This page gathers mean nearest-neighbour distance and minimum optical phonon frequency for 11 crystals of three elements. None of these numbers are measured. They come from MACE-MPA-0 calculations run in MACE.

```
crystal  structure  mean nearest-neighbour distance (Å)  min. optical phonon at Γ (cm⁻¹)
PbC3O8        Cmmm                               1.5968                          −676.38
TaNiH         Amm2                               1.8059                          −197.23
Si2GeP4     P2_1/m                               2.2609                          −104.14
Ge2Te6C       C222                               2.4288                           −30.92
Ta2CoRu     P4/mmm                               2.6810                           −30.06
CdSiAs2      I-42d                               2.4670                            45.13
HfCo3P2     P6/mmm                               2.3163                            63.73
Hf2GeN4     P2_1/m                               1.9528                            73.51
PtOsO4        Cmmm                               1.9803                            99.31
AlNiAu       I-4m2                               2.5724                           144.20
Al3InO6         R3                               1.9084                           167.74
```

Among these crystals, Ta2CoRu has the largest mean nearest-neighbour distance (2.6810 Å) and PbC3O8 the smallest (1.5968 Å). Sorting by mean nearest-neighbour distance does not bring any clear order into minimum optical phonon frequency for this set.

In the table below, a negative phonon frequency stands for an imaginary one. An imaginary frequency means the structure is not stable in this form.